The following table collects Young's modulus and lattice parameter a for 9 crystals of space group Pc that contain phosphorus. These are calculated values, obtained with PET-MAD-S 1.6 using UPET 0.3.1.

| crystal | Young's modulus (GPa) | a (Å) |
|---|---|---|
| ZnPdP4 | 133.41 | 5.96 |
| HgPdP4 | 74.38 | 6.27 |
| TaNbAsP | 246.11 | 4.81 |
| TaNbP2 | 249.57 | 4.72 |
| In4As3P | 65.91 | 7.41 |
| CdPdP4 | 82.91 | 6.40 |
| Ta2PN2Cl | 163.42 | 5.92 |
| Al3Ga3Sb2As2P2 | 94.58 | 5.78 |
| AlGaPN | 162.19 | 5.83 |

The Young's modulus ranges from 65.91 GPa for In4As3P to 249.57 GPa for TaNbP2. There is a tendency in the table for the Young's modulus to be lower where the lattice parameter a is larger. We should not read too much into this tendency. For Ta2PN2Cl the lattice parameter a is 5.92 Å and for Al3Ga3Sb2As2P2 it is 5.78 Å, so Ta2PN2Cl has the larger lattice parameter a. Its Young's modulus, however, is higher, at 163.42 GPa against 94.58 GPa. If we take the 3 crystals that contain tantalum, their mean Young's modulus is 219.70 GPa. For the remaining crystals it is 102.23 GPa.